The band gaps listed here for 6 crystals of space group Pn-3m are calculated values. We obtained them with PBEsol in FLEUR. Before these calculations, all structures had been relaxed with PBE. Keep in mind that the mean atomic mass is fixed by the formula alone and is not a calculated result.

```
crystal,band gap (eV),mean atomic mass (u)
Mg3P2,1.000,27.0
Ag2O,0.000,77.2
Cu2O,0.424,47.7
In2O,0.000,81.9
Hg2O,0.000,139.1
Li2O,2.611,10.0
```

As a rule, the mean atomic mass is lower where the band gap is larger. This is a tendency, not a strict law.